This memo covers 17 point defects in crystals that contain selenium. Their defect formation energy and gap between filled and empty levels come from PBE+D3(BJ) calculations run in ABINIT 10.8.3 and are given in the table that follows.

```
crystal      crystal structure                                                                                     defect  defect formation energy (eV)  gap between filled and empty levels (eV)
Al4SeS3                   P3m1                                                          Se interstitial, cell of 33 atoms                        −0.226                                      1.11
Al4Se3S                   P3m1                                                 Se vacancy (site 3 of 3), cell of 31 atoms                         3.265                                      0.72
Al2SeS                   P-6m2                      S vacancy, +1.5% biaxial strain in the (0001) plane, cell of 31 atoms                         4.073                                      0.66
Se5S                        C2                                           S-on-Se antisite (site 2 of 3), cell of 36 atoms                         0.010                                      0.63
Ga4Te2SeS                 P3m1                                           S-on-Te antisite (site 2 of 2), cell of 32 atoms                        −0.923                                      0.43
Sn4Se3S5                    Cm                                                  S vacancy (site 5 of 5), cell of 23 atoms                         1.707                                      0.42
Sn3Se5S                   P3m1                                                                S vacancy, cell of 35 atoms                         1.511                                      0.36
BiSb3Te3Se3                 Cm                                                 Te vacancy (site 3 of 3), cell of 29 atoms                         1.600                                      0.30
BiSbTe2Se                   Cm                                                 Se vacancy (3-fold site), cell of 29 atoms                         1.758                                      0.19
Bi3Te2Se                  P3m1                                                 Te vacancy (site 4 of 4), cell of 35 atoms                         1.917                                      0.14
GeSn2Se6                  C2/m                                                        Ge-on-Sn antisite, cell of 27 atoms                         0.731                                      0.03
SnSeS                   P6_3mc                 S interstitial, +1.6% biaxial strain in the (0001) plane, cell of 25 atoms                         0.934                                      0.00
BiSeBr                    Pnma                                                           H interstitial, cell of 25 atoms                         1.222                                      0.00
Sb2Te2Se                  R-3m                                                               Sb vacancy, cell of 34 atoms                         1.927                                      0.00
Bi5SbTe8Se                  Cm                                          Te-on-Bi antisite (site 4 of 5), cell of 30 atoms                         1.022                                      0.00
Sb2TeSe2                   R3m  Sb-on-Se antisite (6-fold site), +3% biaxial strain in the (0001) plane, cell of 35 atoms                         1.243                                      0.00
InSbTe2Se                  R3m                                                               Sb vacancy, cell of 34 atoms                         1.754                                      0.00
```

Of the crystals listed, the S vacancy in Al2SeS has the highest defect formation energy (4.073 eV) and the S-on-Te antisite in Ga4Te2SeS has the lowest defect formation energy (−0.923 eV). Knowing the gap between filled and empty levels of a crystal in this set does not tell you much about its defect formation energy. Averaged over the 3 crystals that contain aluminium, the defect formation energy is 2.371 eV, compared with 1.172 eV for the remaining crystals. The defect energies are for neutral defects, with atoms exchanged against the pure elements.